Density of states near the Fermi level, Fermi velocity and elastic constant C11 for a set of crystals that contain molybdenum

For 16 crystals that contain molybdenum, density of states near the Fermi level, Fermi velocity and elastic constant C11 were computed with VASP 6.6.1 at the PBE level and are collected below.

```
crystal     structure  DOS within 0.2 eV of the Fermi level (states/eV per atom)  mean Fermi velocity (×10⁵ m/s)  C11 (GPa)
Ta2CoMo       Heusler                                                      0.691                            3.48        341
AlMo3           Fm-3m                                                      0.849                            4.35        258
ZrMoSi2          R-3m                                                      0.656                            3.24        206
ReMoP2          P-3m1                                                      0.482                            5.12        321
TaMoN2          P-3m1                                                      0.401                            6.02        543
HfMoC            P3m1                                                      0.651                            2.10        374
TiTaMo2       Heusler                                                      1.218                            4.86        283
AlMo3      Cu3Au type                                                      0.802                            4.39        194
TaWMo2        Heusler                                                      0.448                            7.03        449
Al3Mo          I4/mmm                                                      0.785                            3.03        159
Ta2OsMo       Heusler                                                      0.269                            5.21        496
NiMo3      Cu3Au type                                                      0.851                            5.21        289
TiAlWMo         F-43m                                                      1.069                            2.41        205
CuMo           P4/mmm                                                      0.718                            5.57        350
TaAlWMo         F-43m                                                      1.090                            3.44        217
PdMoSi   half-Heusler                                                      0.748                            1.93        148
```

Across the set, elastic constant C11 spans 148 GPa (PdMoSi) to 543 GPa (TaMoN2). The data show a tendency for Fermi velocity to be higher where elastic constant C11 is higher. This does not hold for HfMoC and AlMo3 (Cu3Au type): HfMoC has the higher elastic constant C11 (374 GPa against 194 GPa), but its Fermi velocity is lower (2.10 ×10⁵ m/s against 4.39 ×10⁵ m/s). A mean elastic constant C11 of 207 GPa is found for the 5 crystals that contain aluminium. The remaining crystals average 345 GPa.